Calculations with VASP at the PBE level furnish the volume per atom and density of the 14 crystals that contain zinc collected in the following table. The mean atomic mass depends only on the formula and is therefore not a calculated quantity.

```
crystal      structure  mean atomic mass (u)  volume per atom (Å³)  density (g/cm³)
ZnBe4Se           P4mm                 30.07                  13.2              3.8
MgZn3O4          Pm-3m                 35.56                  10.1              5.9
Zn4Al3Si9           P1                 37.20                  16.8              3.7
ZnSiCl          P4/nmm                 42.97                  19.9              3.6
Zn2S3             R-3m                 45.39                  17.3              4.4
ZnBe5Se6          P3m1                 48.69                  18.4              4.4
ZnS               Cmmm                 48.72                  19.4              4.2
MgZn4O          I4/mmm                 50.30                  19.5              4.3
Zn6O              R-3m                 58.33                  14.5              6.7
Zn3Se2S             P1                 64.36                  22.5              4.8
ZnGe3       Cu3Au type                 70.82                  18.7              6.3
Ba2ZnP2       P4_2/mcm                 80.40                  29.6              4.5
Zn2Sb           P4/nmm                 84.17                  21.5              6.5
ZnW2       cubic Laves                144.35                  17.5             13.7
```

- No crystal in the table exceeds ZnW2 in density (13.7 g/cm³), and none falls below ZnSiCl (3.6 g/cm³).
- In most cases, the crystal with the higher density of a given pair is also the one with the higher mean atomic mass.
- Compare MgZn3O4 with ZnS. With 5.9 g/cm³ against 4.2 g/cm³, MgZn3O4 has a higher density, yet its mean atomic mass of 35.56 u is lower than the 48.72 u of ZnS.
- ZnS has the heavier atoms, yet it is the less dense of the two. The explanation lies in the room they occupy: the volume per atom is 19.4 Å³ for ZnS, against 10.1 Å³ for MgZn3O4.